Listed are 15 point defects in crystals that contain germanium with their density of states near the Fermi level and distance to the site's neighbours, as calculated with PBEsol in the unnamed plane-wave code.

| crystal | crystal structure | defect | DOS within 0.4 eV of the Fermi level (states/eV per atom) | mean distance to neighbours (Å) |
|---|---|---|---|---|
| Sc4Ge3 | I-43d | 16.7% Sn | 0.5 | 2.932 |
| Mo3Ge | Pm-3n | V-doped, cell of 32 atoms | 0.5 | 2.831 |
| TiWSiGe | Pmm2 | Nb-doped, cell of 32 atoms | 0.5 | 2.818 |
| TiSiGe | Fdd2 | 8.33% Zr | 0.4 | 2.770 |
| Hf5Ge3 | P6_3/mcm | 10% Ti | 0.5 | 2.737 |
| PdPtSiGe | Pm | Au-doped, cell of 32 atoms | 0.3 | 2.735 |
| Pt4Si3Ge | Pm | Ag-doped, cell of 32 atoms | 0.3 | 2.711 |
| VW3Si6Ge2 | C2/m | As-doped, cell of 36 atoms | 0.2 | 2.653 |
| Ge2Te3 | – | 25% Al, sheet | 0.5 | 2.565 |
| Pd2Ge | P-62m | Si-doped, cell of 27 atoms | 0.2 | 2.539 |
| Ni8Ge | I4/mmm | Fe-doped, cell of 27 atoms | 1.3 | 2.461 |
| Ge9Sn | R3m | Al-doped, cell of 40 atoms | 0.1 | 2.452 |
| Si6GeC5 | Pmm2 | In-doped, cell of 48 atoms | 0.1 | 2.181 |
| Si3Ge4Sn | Cm | B-doped, cell of 32 atoms | 0.1 | 2.173 |
| Si6GeC | R3m | P-doped, cell of 32 atoms | 0.1 | 2.040 |

Distance to the site's neighbours and density of states near the Fermi level tend to rise together, a larger distance to the site's neighbours mostly going with a higher density of states near the Fermi level. Although the distance to the site's neighbours of TiSiGe with 8.33% Zr is larger than that of Fe-doped Ni8Ge (2.770 Å against 2.461 Å), its density of states near the Fermi level is lower (0.4 states/eV per atom against 1.3 states/eV per atom). The distance to the site's neighbours of Fe-doped Ni8Ge (2.461 Å) is close to that of Al-doped Ge9Sn (2.452 Å), while the density of states near the Fermi level is 1.3 states/eV per atom and 0.1 states/eV per atom respectively. The largest distance to the site's neighbours, 2.932 Å, belongs to Sc4Ge3 with 16.7% Sn, the smallest, 2.040 Å, to P-doped Si6GeC.